**Table of density, band gap and mean nearest-neighbour distance for crystals of space group I-4m2 that contain oxygen**

Consider 8 crystals of space group I-4m2 that contain oxygen. For each of them, density, band gap and mean nearest-neighbour distance were calculated with PBE, using Quantum ESPRESSO, and the results are collected in the table. Usually the band gaps obtained with PBE fall below the measured ones.

```
crystal     density (g/cm³)  band gap (eV)  mean nearest-neighbour distance (Å)
LaTa2AgO7              7.18          1.523                               2.0537
Zn2CdO3                5.87          0.157                               2.0439
NbVO4                  4.65          0.000                               1.9882
ZrGeO4                 4.92          2.836                               1.9521
CsKINO8                3.12          0.000                               1.8185
CsKBrNO8               2.93          0.000                               1.7748
HfTiSiGeO8             5.75          2.699                               1.7589
ZrNbSi2O8              4.62          0.000                               1.7238
```

As a rule, though not without exceptions, a higher density goes together with a larger band gap in this table. Against the tendency, LaTa2AgO7 combines a higher density than ZrGeO4 (7.18 g/cm³ against 4.92 g/cm³) with a band gap that is smaller (1.523 eV against 2.836 eV). Reading down the column, LaTa2AgO7 has the highest density, 7.18 g/cm³, and CsKBrNO8 the lowest, 2.93 g/cm³.